# Table of densities of states near the Fermi level for crystals that contain gold

For 10 crystals that contain gold, the densities of states near the Fermi level were calculated with LDA using VASP 6.6.1, and the results are collected below. All calculations start from structures that had already been relaxed with PBE. The column for the mean atomic mass is taken from the formula rather than from the calculations.

```
crystal             mean atomic mass (u)  DOS within 0.2 eV of the Fermi level (states/eV per atom)
LiCuAu (Imma)                      89.15                                                       0.30
ScZn2AuPd4 (R-3m)                  99.80                                                       0.47
Ni2CuAuSn2 (P-3m1)                102.55                                                       0.34
BaZrAu2Se4 (Imm2)                 117.30                                                       0.20
CuAuPd2Sn2 (P-3m1)                118.46                                                       0.30
AuPdSn8 (C222)                    125.31                                                       0.42
CuAuSn (I4/mmm)                   126.41                                                       0.31
In2AuPtGe2 (R-3m)                 127.83                                                       0.40
Au2PbSbP (Amm2)                   150.77                                                       0.39
AgAu2 (Cmcm)                      167.27                                                       0.30
```

The mean atomic mass does not follow the density of states near the Fermi level in any clear way here.